### Calculated maximum zone-centre phonon frequency without LO shift, minimum optical phonon frequency and net spin moment per atom for crystals of three elements

Below, the maximum zone-centre phonon frequency without LO shift, minimum optical phonon frequency and net spin moment per atom of 7 crystals of three elements are shown. These values were obtained from LDA calculations in SIESTA.

```
crystal,"max. phonon at Γ, no LO shift (cm⁻¹)",min. optical phonon at Γ (cm⁻¹),net moment per atom (μB)
TiVN2 (P-3m1),628.8,250.7,0.0
MnAlRu2 (Heusler),356.9,230.0,0.5
Co2RhRu (P3m1),317.4,130.4,0.7
NaCrSe2 (R-3m),266.7,136.4,0.8
CdCoO2 (P-4m2),501.0,90.6,0.8
MnPtSb (half-Heusler),182.4,175.2,1.3
Fe2CoPd (P4/mmm),287.6,135.5,1.7
```

Of all entries, the net spin moment per atom of Fe2CoPd is largest (1.7 μB). That of TiVN2 is smallest (0.0 μB). Crystals with a higher maximum zone-centre phonon frequency without LO shift mostly have a smaller net spin moment per atom. This is a tendency, not a strict rule. Against this tendency, the net spin moment per atom of CdCoO2 (0.8 μB) is larger than that of Co2RhRu (0.7 μB), although CdCoO2 has a higher maximum zone-centre phonon frequency without LO shift (501.0 cm⁻¹ against 317.4 cm⁻¹).